For 15 crystals that contain arsenic, volume per atom and band gap were computed. The method was r2SCAN, and the program was VASP 6.6.1. The table shows the results.

```
crystal              volume per atom (Å³)  band gap (eV)
In3AsPN (Cm)                        22.65          0.000
Zn2Si2As3P (C2)                     20.77          1.427
AgBi3As2Te2 (P-4m2)                 36.43          0.000
Y4AsPSe3 (P-6m2)                    27.54          0.000
CdAsP (I2_12_12_1)                  23.88          0.816
LaRu2As2 (I4/mmm)                   19.09          0.000
TaNb3Sb2As2 (Cm)                    19.33          0.000
RbAsF6 (R-3)                        14.80          6.465
Ga3As2P (Cc)                        21.85          1.393
ZnBePb2As4 (I-4)                    24.97          0.000
Al2In2Sb2AsP (Pm)                   28.04          0.399
Al4GaAs3P2 (Imm2)                   21.84          1.750
Ta3As5 (Pmmm)                       17.05          0.000
Ta2Nb2AsP3 (C2)                     16.24          0.000
GaInAsN (Pm)                        18.89          0.000
```

AgBi3As2Te2 has the largest volume per atom in the table, 36.43 Å³. The smallest volume per atom belongs to RbAsF6, with 14.80 Å³. Sorting by band gap gives no clear order in the volume per atom.